## Results for oxygen interstitials: gap between filled and empty levels, defect formation energy and maximum shift of a host atom

The following values are calculated, not measured: gap between filled and empty levels, defect formation energy and maximum shift of a host atom for 16 oxygen interstitials, obtained with PBEsol in the unnamed code.

\begin{tabular}{lrrrrr}
\hline
crystal & crystal structure & defect & gap between filled and empty levels (eV) & defect formation energy (eV) & max. shift of a host atom (Å) \\
\hline
MgMn4O6 & P-1 & O interstitial, cell of 34 atoms & 0.228 & -1.66 & 1.26 \\
La2Ti2O7 & Cmc2\_1 & O interstitial, cell of 45 atoms & 2.846 & 1.01 & 0.82 \\
SiC & P6\_3mc & O interstitial, cell of 49 atoms & 1.436 & 0.88 & 0.47 \\
Si6Ge3Sn & Imm2 & O interstitial, cell of 31 atoms & 0.070 & -2.97 & 0.42 \\
MgO & rock salt & O interstitial, cell of 55 atoms & 4.003 & 8.11 & 0.69 \\
Ga2InP3 & I-4m2 & O interstitial, cell of 31 atoms & 1.124 & -1.39 & 0.47 \\
SiGe3O8 & C2 & O interstitial, cell of 25 atoms & 2.829 & 1.74 & 0.66 \\
ScGa5N6 & R3 & O interstitial, cell of 25 atoms & 1.874 & 0.55 & 0.60 \\
CsKAg4IBrCl4 & Pm & O interstitial, cell of 25 atoms & 1.449 & 0.81 & 0.75 \\
MgZnO2 & P3m1 & O interstitial, cell of 37 atoms & 1.530 & 1.55 & 0.80 \\
K3I2Cl & C2/m & O interstitial, +2.4\% biaxial strain in the (11-20) plane, cell of 25 atoms & 2.200 & 0.45 & 0.72 \\
ThSiO4 & I4\_1/amd & O interstitial, cell of 37 atoms & 4.323 & 1.45 & 0.51 \\
ScTaPb2O6 & Amm2 & O interstitial, cell of 31 atoms & 2.559 & 0.73 & 0.74 \\
MnAlFe2 & Heusler & O interstitial, cell of 33 atoms & 0.000 & 0.27 & 0.33 \\
LuYSi2O7 & C2 & O interstitial, cell of 34 atoms & 4.285 & 1.42 & 0.97 \\
Al5GaP6 & Cm & O interstitial, cell of 49 atoms & 1.514 & -1.86 & 0.47 \\
\hline
\end{tabular}

The O interstitial in Si6Ge3Sn shows the lowest defect formation energy (−2.97 eV), and the O interstitial in MgO the highest (8.11 eV). Crystals with a larger gap between filled and empty levels tend to have a higher defect formation energy as well, although the trend is not strict. Compare the O interstitial in K3I2Cl with the O interstitial in SiC. The gap between filled and empty levels is 2.200 eV for the O interstitial in K3I2Cl and 1.436 eV for the O interstitial in SiC, so it is larger for the O interstitial in K3I2Cl, yet the defect formation energy of the O interstitial in K3I2Cl, 0.45 eV, is lower than the 0.88 eV of the O interstitial in SiC.